# Calculated transverse speed of sound and band gap of crystals that contain chlorine

These are my PBE results from Quantum ESPRESSO 7.5 for 10 crystals that contain chlorine, listing the transverse speed of sound and band gap of each.

| crystal | structure | transverse speed of sound (km/s) | band gap (eV) |
|---|---|---|---|
| BaSr3Cl4F4 | I4mm | 2.25 | 5.76 |
| Ba3SrCl4F4 | I4mm | 2.04 | 5.50 |
| RbSrCl3 | Cmcm | 1.63 | 5.16 |
| KCl | rock salt | 2.22 | 5.08 |
| Na4BrCl3 | I4/mmm | 2.36 | 4.67 |
| Na2BrCl | P4/mmm | 2.18 | 4.44 |
| SrPbCl4 | R-3m | 1.71 | 4.15 |
| TlCl | zinc blende | 0.36 | 3.25 |
| Cs2CdCl4 | I4/mmm | 1.43 | 3.11 |
| Cd4P6ICl | C2 | 2.29 | 1.08 |

As far as I can tell, the band gap doesn't follow the transverse speed of sound here, in either direction. The transverse speed of sound of BaSr3Cl4F4 (2.25 km/s) is very close to that of Cd4P6ICl (2.29 km/s). Their band gap is not: I get 5.76 eV and 1.08 eV.